The table below lists band gap and shortest interatomic distance for 8 crystals of space group Pm-3n. All values were calculated with PBE in the unnamed code.

```
crystal  band gap (eV)  shortest distance (Å)
GaAs               0.0                   2.51
V3Si               0.0                   2.35
Ge                 0.0                   2.71
Mo3Si              0.0                   2.45
InP                0.5                   2.59
ZnO                1.1                   2.00
GaN                1.5                   1.97
AlN                2.6                   1.90
```

The shortest interatomic distance and the band gap broadly move in opposite directions: where the shortest interatomic distance is larger, the band gap is mostly smaller. For InP and V3Si the pattern is reversed: InP leads in shortest interatomic distance (2.59 Å against 2.35 Å), yet its band gap is larger (0.5 eV against 0.0 eV).

The band gaps here, from PBE, are likely smaller than measured values.